For 14 crystals that contain chromium, the elastic constant C44, Poisson's ratio and shear modulus were computed with PBEsol, using the unnamed plane-wave code. The results are given in the table.

<table>
<tr><th>crystal</th><th>structure</th><th>C44 (GPa)</th><th>Poisson's ratio</th><th>shear modulus (GPa)</th></tr>
<tr><td>CrMoCN</td><td>P-6m2</td><td>273</td><td>0.2175</td><td>258</td></tr>
<tr><td>Cr3B2</td><td>P4/mbm</td><td>238</td><td>0.2240</td><td>217</td></tr>
<tr><td>Hf2CrCN2</td><td>P3m1</td><td>182</td><td>0.2229</td><td>171</td></tr>
<tr><td>TiCrCN</td><td>P4/mmm</td><td>156</td><td>0.2255</td><td>176</td></tr>
<tr><td>TaCrN</td><td>P4/nmm</td><td>137</td><td>0.2577</td><td>187</td></tr>
<tr><td>HfCrCN</td><td>P4/mmm</td><td>132</td><td>0.2275</td><td>168</td></tr>
<tr><td>ZrCrCN</td><td>P4/mmm</td><td>126</td><td>0.2344</td><td>157</td></tr>
<tr><td>CrPd4</td><td>I4/m</td><td>89</td><td>0.3477</td><td>63</td></tr>
<tr><td>Nb5Cr4W</td><td>P4/mmm</td><td>43</td><td>0.3670</td><td>66</td></tr>
<tr><td>Cr2CdSe4</td><td>spinel</td><td>33</td><td>0.3474</td><td>26</td></tr>
<tr><td>CrReO4</td><td>P-43m</td><td>20</td><td>0.4197</td><td>14</td></tr>
<tr><td>V8Cr</td><td>I4/mmm</td><td>17</td><td>0.4152</td><td>37</td></tr>
<tr><td>Li3CrS4</td><td>P-43m</td><td>2</td><td>0.3153</td><td>5</td></tr>
<tr><td>Ba2CrHgS4</td><td>P4/mmm</td><td>2</td><td>0.3576</td><td>11</td></tr>
</table>

The Poisson's ratio ranges from 0.2175 for CrMoCN to 0.4197 for CrReO4. The elastic constant C44 and the Poisson's ratio tend to move in opposite directions here: a higher elastic constant C44 usually comes with a lower Poisson's ratio. Nb5Cr4W and Li3CrS4 go against this trend. Nb5Cr4W has the higher elastic constant C44 of the two (43 GPa against 2 GPa), yet its Poisson's ratio (0.3670) is higher than that of Li3CrS4 (0.3153). CrReO4 is a further exception. Its elastic constant C44 is higher than that of Ba2CrHgS4 (20 GPa against 2 GPa), yet its Poisson's ratio is higher than that of Ba2CrHgS4 (0.4197 against 0.3576). If we separate out the 6 crystals that contain nitrogen, their mean Poisson's ratio comes to 0.2309, against 0.3492 for the rest. Take the series TiCrCN 0.2255, ZrCrCN 0.2344, HfCrCN 0.2275. Only one element is exchanged, going down its group, yet the Poisson's ratio goes up at some steps and down at others.